Computed formation energy, mean nearest-neighbour distance and density of crystals of space group Pm

Below are the formation energy, mean nearest-neighbour distance and density of 18 crystals of space group Pm. All values come from r2SCAN calculations run in the unnamed plane-wave code.

\begin{tabular}{lrrr}
\hline
crystal & formation energy (eV/atom) & mean nearest-neighbour distance (Å) & density (g/cm³) \\
\hline
AlIn & 0.17 & 2.8843 & 5.474 \\
Al4GaIn3 & 0.16 & 2.8467 & 5.345 \\
NiAg5Sn2 & 0.07 & 2.8187 & 9.790 \\
Al2AgAu & -0.21 & 2.6313 & 8.748 \\
GaIn3Sb2AsP & -0.28 & 2.5676 & 5.398 \\
TaNbW2Se8 & -0.47 & 2.5188 & 8.366 \\
Al2In2As3P & -0.50 & 2.4732 & 4.513 \\
PdPtSiGe & -0.52 & 2.4592 & 10.697 \\
PdPt3Si2Ge2 & -0.55 & 2.4451 & 11.812 \\
Ti4NiPt3Si8 & -0.49 & 2.4246 & 7.262 \\
Ta3NiSi4 & -0.34 & 2.3999 & 10.189 \\
TaNbW2S8 & -0.80 & 2.3919 & 6.679 \\
NiPt3Si4 & -0.64 & 2.3698 & 10.977 \\
Ni2PdRuSi2Ge2 & -0.40 & 2.3609 & 7.972 \\
Co4Ni4Si5Ge3 & -0.35 & 2.2802 & 7.069 \\
Ga6In2As5N3 & -0.22 & 2.1583 & 5.836 \\
TaNbW2O8 & -2.37 & 1.9809 & 9.358 \\
TaNbP2O10 & -2.25 & 1.6493 & 4.772 \\
\hline
\end{tabular}

Ranked by mean nearest-neighbour distance, the crystals largely follow the same ranking in formation energy, but the match is not exact. One exception is PdPtSiGe compared with Ga6In2As5N3. Its mean nearest-neighbour distance of 2.4592 Å exceeds the 2.1583 Å of Ga6In2As5N3, while its formation energy of −0.52 eV/atom is lower than the −0.22 eV/atom of Ga6In2As5N3. The comparison of PdPt3Si2Ge2 with Co4Ni4Si5Ge3 gives another exception. Although PdPt3Si2Ge2 has a larger mean nearest-neighbour distance (2.4451 Å versus 2.2802 Å), its formation energy is lower: −0.55 eV/atom against −0.35 eV/atom for Co4Ni4Si5Ge3.